For 6 crystals of three elements, we calculated the band gaps. The calculations used r2SCAN and were carried out in the unnamed code. These calculations start from structures relaxed with PBEsol. The mean atomic mass is not a computed result. It follows directly from each formula.

| crystal | structure | mean atomic mass (u) | band gap (eV) |
|---|---|---|---|
| MgSnP2 | I-42d | 51 | 1.80 |
| SiGe5N8 | Pm | 36 | 3.01 |
| EuCd2As2 | P-3m1 | 105 | 0.00 |
| ZrNi4As2 | P4_2/mnm | 68 | 0.00 |
| MnCrB4 | Pmmm | 25 | 0.00 |
| NbVO4 | P2_1 | 35 | 0.47 |

In this table, the mean atomic mass and the band gap show no clear relation.